## Results for films that contain nitrogen: ionisation energy and band gap

The table below lists the ionisation energy and band gap of 13 films that contain nitrogen, all calculated with PBE0@PBE in GPAW 26.7.0. Before these runs, the structures had been relaxed using PBEsol.

| crystal | crystal structure | film | ionisation energy (eV) | band gap (eV) |
|---|---|---|---|---|
| Al5InN6(010) | C2/m | 13.3 Å | 5.597 | 2.14 |
| MgGeN2(010) | Pna2_1 | 10.0 Å | 6.763 | 4.15 |
| Si2Ge2SbN3O2(100) | – | 10 Å, Sb at the surface | 5.353 | 2.73 |
| Al2Ga5In3N10(11-20) | – | 8 Å, Al at the surface | 6.730 | 2.85 |
| Ga3AlN4(11-20) | P3m1 | 4.7 Å | 6.759 | 3.43 |
| CsReN2F2(001) | C2/c | 12.2 Å | 6.083 | 3.19 |
| BaCSNCl(010) | P2_1/m | 4.6 Å | 7.583 | 6.09 |
| GaAlN2(11-20) | R3m | 4.7 Å | 6.667 | 3.34 |
| Al2GaN3(110) | – | 9 Å, Ga at the surface | 5.779 | 2.19 |
| BN(110) | zinc blende | 5.1 Å | 7.797 | 4.73 |
| Ba3GaN3(0001) | P6_3/m | 11.4 Å | 3.877 | 2.21 |
| GaAl3N4(11-20) | P3m1 | 6.3 Å | 7.110 | 4.49 |
| AlN(001) | rock salt | 8.1 Å | 6.031 | 5.12 |

Of the crystals in the table, BaCSNCl(010) had the largest band gap (6.09 eV) and Al5InN6(010) the smallest band gap (2.14 eV). Crystals with a larger band gap mostly had a higher ionisation energy as well. One case ran the other way: AlN(001), with the larger band gap (5.12 eV against 3.43 eV for Ga3AlN4(11-20)), had an ionisation energy of 6.031 eV, lower than the 6.759 eV of Ga3AlN4(11-20). The comparison of Si2Ge2SbN3O2(100) with Al2GaN3(110) likewise gave an exception. With 2.73 eV, Si2Ge2SbN3O2(100) had the larger band gap (2.19 eV for Al2GaN3(110)), but its ionisation energy (5.353 eV) was lower than that of Al2GaN3(110) (5.779 eV). The ionisation energy of Al2GaN3(110) (5.779 eV) differed clearly from that of Ba3GaN3(0001) (3.877 eV), even though their band gap was nearly equal (2.19 eV and 2.21 eV).